## Net spin moments per atom for crystals that contain lead

We calculated the net spin moments per atom of 12 crystals that contain lead with r2SCAN+rVV10, using VASP, and the results are listed below. Before running these calculations, we relaxed all structures with PBE. The mean atomic mass column is not computed by the method. It is fixed by the formula of each crystal.

| crystal | structure | mean atomic mass (u) | net moment per atom (μB) |
|---|---|---|---|
| CaTiBePb2 | P4/nmm | 102.27 | 0.362 |
| RuSnPb2O6 | I4/m | 73.02 | 0.201 |
| Fe2Co4SiPb | R-3m | 72.84 | 1.431 |
| SrMn4PbO6 | Cmmm | 50.88 | 1.344 |
| BaV2PbSe6 | P-6m2 | 92.02 | 0.205 |
| HfRuPb2O6 | C2/m | 79.00 | 0.200 |
| MnPbO2 | R-3m | 73.53 | 0.995 |
| BaRuSnPbO6 | I-4 | 66.03 | 0.201 |
| CoAg2Pb | Heusler | 120.47 | 0.493 |
| Sr2MnRePb4 | I-4m2 | 155.65 | 0.528 |
| MnPb | P2_13 | 131.07 | 1.939 |
| Mn2Al2GaPb | P4mm | 73.46 | 0.986 |

The largest net spin moment per atom in the table belongs to MnPb (1.939 μB). The smallest net spin moment per atom belongs to HfRuPb2O6 (0.200 μB). Knowing the net spin moment per atom of one of these crystals tells you little about its mean atomic mass. The 3 crystals that contain ruthenium have a mean net spin moment per atom of 0.201 μB. For the others the mean is 0.920 μB.